### Volume per atom and formation energy of crystals that contain lead from calculation

The table below collects the calculated volume per atom and formation energy of 12 crystals that contain lead, obtained with PBEsol in GPAW. Calculations of this kind do not show whether all of these crystals can be made, and some of them exist only on paper.

<table>
<tr><th>crystal</th><th>structure</th><th>volume per atom (Å³)</th><th>formation energy (eV/atom)</th></tr>
<tr><td>VPbO3</td><td>cubic perovskite</td><td>11.460</td><td>−1.9135</td></tr>
<tr><td>SrTi2PbO6</td><td>I-42m</td><td>11.952</td><td>−2.7927</td></tr>
<tr><td>ZrPbN2</td><td>R-3m</td><td>14.418</td><td>−0.7073</td></tr>
<tr><td>TiPbSeO2</td><td>P4/mmm</td><td>16.176</td><td>−1.6222</td></tr>
<tr><td>ZnPbS2</td><td>R-3m</td><td>20.284</td><td>−0.5071</td></tr>
<tr><td>AuRhPb4</td><td>I422</td><td>23.343</td><td>−0.0715</td></tr>
<tr><td>Li2CdSnPb2</td><td>R3m</td><td>23.446</td><td>−0.1552</td></tr>
<tr><td>Si4Ge4SnPb3</td><td>Cm</td><td>26.509</td><td>0.2205</td></tr>
<tr><td>SnPb5TeSe5</td><td>P3m1</td><td>28.692</td><td>−0.4835</td></tr>
<tr><td>Ge7SnPb4</td><td>P3m1</td><td>29.307</td><td>0.2511</td></tr>
<tr><td>Pb4Te2SeS</td><td>P4/mmm</td><td>30.215</td><td>−0.3885</td></tr>
<tr><td>InPbBiTe4</td><td>I-4m2</td><td>33.998</td><td>−0.1293</td></tr>
</table>

Of the crystals listed, Ge7SnPb4 has the highest formation energy, 0.2511 eV/atom, and SrTi2PbO6 the lowest, −2.7927 eV/atom. As a rule, the volume per atom tends to be larger where the formation energy is higher. One exception is AuRhPb4: its formation energy is higher than that of SnPb5TeSe5 (−0.0715 eV/atom against −0.4835 eV/atom), yet its volume per atom, 23.343 Å³, is smaller than that of SnPb5TeSe5, 28.692 Å³. For the 3 crystals that contain oxygen, the formation energy averages −2.1095 eV/atom, whereas the other crystals average −0.2190 eV/atom.